This table gives the distance to the site's neighbours, change in volume per atom and maximum atomic spin moment of 7 point defects in crystals that contain nitrogen. Every value was computed with PBEsol using VASP 6.6.1.

| crystal | crystal structure | defect | mean distance to neighbours (Å) | change in volume (%) | max. spin moment of an atom (μB) |
|---|---|---|---|---|---|
| Si3Sn3N8 | P-6 | C-doped, cell of 28 atoms | 1.834 | 1.64 | 0.36 |
| Si3N4 | I-43d | Al-doped, cell of 28 atoms | 1.859 | 1.51 | 0.06 |
| GaAl3N4 | Pm | C-doped, cell of 32 atoms | 1.958 | 0.98 | 0.28 |
| YScGa4N6 | Cm | 8.33% Zn | 2.001 | 0.20 | 0.11 |
| MoN | P6_3/mmc | 25% Mn | 2.075 | −3.87 | 2.16 |
| Nb2Ag2N3F3 | C2 | 25% Co | 2.088 | 0.60 | 1.85 |
| HfGe5N8 | I-4 | In-doped, cell of 28 atoms | 2.132 | 2.67 | 0.08 |

Sorted by distance to the site's neighbours, the crystals fall in no recognizable order of change in volume per atom. Values of distance to the site's neighbours range from 1.834 Å for C-doped Si3Sn3N8 up to 2.132 Å for In-doped HfGe5N8.